Crystals of space group I4_1/a that contain oxygen: elastic constant C11, minimum direct gap, elastic constant C44 and elastic constant C33

We calculated the elastic constant C11, minimum direct gap, elastic constant C44 and elastic constant C33 of 6 crystals of space group I4_1/a that contain oxygen. The method was r2SCAN, and the program was the unnamed code.

| crystal | C11 (GPa) | minimum direct gap (eV) | C44 (GPa) | C33 (GPa) |
|---|---|---|---|---|
| NbO2 | 396 | 0.8 | 92.0 | 393.54 |
| GeSnO4 | 404 | 2.1 | 37.8 | 208.73 |
| CaWO4 | 152 | 4.6 | 34.1 | 135.15 |
| ZrGeO4 | 421 | 4.7 | 80.1 | 321.02 |
| HfGeO4 | 443 | 5.1 | 84.8 | 342.00 |
| BaWO4 | 99 | 5.3 | 28.5 | 85.59 |

The ranking by elastic constant C44 matches the ranking by elastic constant C33 without exception.